### Table of mean nearest-neighbour distance and surface energy for films with (0001) faces

Using LAMMPS with rigid-ion Morse, we computed mean nearest-neighbour distance and surface energy for 16 films with (0001) faces. The values follow.

```json
[
  {"crystal": "Gd2O3(0001)", "crystal structure": "P-3m1", "film": "11.9 Å", "mean nearest-neighbour distance (Å)": 2.31, "surface energy (J/m²)": 0.552},
  {"crystal": "Ti3Zn2O8(0001)", "crystal structure": "R-3m", "film": "9.4 Å", "mean nearest-neighbour distance (Å)": 1.95, "surface energy (J/m²)": 0.687},
  {"crystal": "Li2MnO2(0001)", "crystal structure": "P-3m1", "film": "10.5 Å", "mean nearest-neighbour distance (Å)": 2.03, "surface energy (J/m²)": 0.692},
  {"crystal": "ZnSnO3(0001)", "crystal structure": "R-3", "film": "18.7 Å", "mean nearest-neighbour distance (Å)": 2.00, "surface energy (J/m²)": 0.868},
  {"crystal": "MgO(0001)", "crystal structure": "P6_3/mmc", "film": "12.7 Å", "mean nearest-neighbour distance (Å)": 2.02, "surface energy (J/m²)": 0.879},
  {"crystal": "MgSnO3(0001)", "crystal structure": "R-3", "film": "4.6 Å", "mean nearest-neighbour distance (Å)": 1.97, "surface energy (J/m²)": 0.921},
  {"crystal": "TiCoO3(0001)", "crystal structure": "R-3", "film": "9.3 Å", "mean nearest-neighbour distance (Å)": 1.93, "surface energy (J/m²)": 0.980},
  {"crystal": "TiZnO3(0001)", "crystal structure": "R-3", "film": "9.4 Å", "mean nearest-neighbour distance (Å)": 1.93, "surface energy (J/m²)": 0.981},
  {"crystal": "CaSnO3(0001)", "crystal structure": "R-3", "film": "10.2 Å", "mean nearest-neighbour distance (Å)": 2.08, "surface energy (J/m²)": 1.004},
  {"crystal": "MgGeO3(0001)", "crystal structure": "R-3", "film": "9.2 Å", "mean nearest-neighbour distance (Å)": 1.88, "surface energy (J/m²)": 1.225},
  {"crystal": "MgSiO3(0001)", "crystal structure": "R-3", "film": "9.2 Å", "mean nearest-neighbour distance (Å)": 1.79, "surface energy (J/m²)": 1.515},
  {"crystal": "Sc2O3(0001)", "crystal structure": "R-3c", "film": "4.7 Å", "mean nearest-neighbour distance (Å)": 1.99, "surface energy (J/m²)": 1.829},
  {"crystal": "MgTiO3(0001)", "crystal structure": "R-3", "film": "9.4 Å", "mean nearest-neighbour distance (Å)": 1.85, "surface energy (J/m²)": 2.226},
  {"crystal": "TiNiO3(0001)", "crystal structure": "R-3", "film": "4.6 Å", "mean nearest-neighbour distance (Å)": 1.78, "surface energy (J/m²)": 2.408},
  {"crystal": "SiO2(0001)", "crystal structure": "P3_221", "film": "16.4 Å", "mean nearest-neighbour distance (Å)": 1.57, "surface energy (J/m²)": 2.586},
  {"crystal": "Al2O3(0001)", "crystal structure": "R-3c", "film": "17.4 Å", "mean nearest-neighbour distance (Å)": 1.78, "surface energy (J/m²)": 2.734}
]
```

A higher surface energy mostly goes with a smaller mean nearest-neighbour distance. One case against the tendency is CaSnO3(0001) versus Ti3Zn2O8(0001): surface energy 1.004 J/m² against 0.687 J/m², but mean nearest-neighbour distance 2.08 Å against 1.95 Å, so the mean nearest-neighbour distance of CaSnO3(0001) is larger.

Likewise, Sc2O3(0001) has a higher surface energy than TiCoO3(0001) (1.829 J/m² versus 0.980 J/m²) but a larger mean nearest-neighbour distance (1.99 Å versus 1.93 Å). The 3 crystals that contain zinc have a mean surface energy of 0.845 J/m², the others one of 1.504 J/m². Values of surface energy run from 0.552 J/m² (Gd2O3(0001)) up to 2.734 J/m² (Al2O3(0001)).